### Table of ionisation energy, band gap and electron affinity for films with (0001) faces

The table lists the ionisation energy, band gap and electron affinity of 7 films with (0001) faces. All values were calculated with PBEsol in SIESTA. The crystal structures had been relaxed with PBE before these calculations.

\begin{tabular}{lrrrrr}
\hline
crystal & crystal structure & film & ionisation energy (eV) & band gap (eV) & electron affinity (eV) \\
\hline
Ge3N4(0001) & P6\_3/m & 7.8 Å & 5.8 & 0.633 & 5.15 \\
In2S3(0001) & R-3c & 8.9 Å & 6.7 & 1.700 & 5.04 \\
InCu3O2(0001) & R-3m & 9.8 Å & 4.6 & 0.229 & 4.42 \\
Ge(0001) & P6\_3/mmc & 6.7 Å, H-capped & 4.5 & 0.468 & 4.03 \\
Si3N4(0001) & P6\_3/m & 7.3 Å & 5.7 & 1.729 & 3.98 \\
LiTaO3(0001) & R-3 & 4.8 Å & 6.6 & 4.384 & 2.24 \\
Y2O3(0001) & R-3c & 10.1 Å & 3.5 & 2.999 & 0.46 \\
\hline
\end{tabular}

The band gap ranges from 0.229 eV for InCu3O2(0001) to 4.384 eV for LiTaO3(0001). In most cases, a larger electron affinity goes with a smaller band gap. Ge3N4(0001) does not fit the pattern when set beside InCu3O2(0001). Its electron affinity is larger (5.15 eV against 4.42 eV). Its band gap is larger (0.633 eV against 0.229 eV).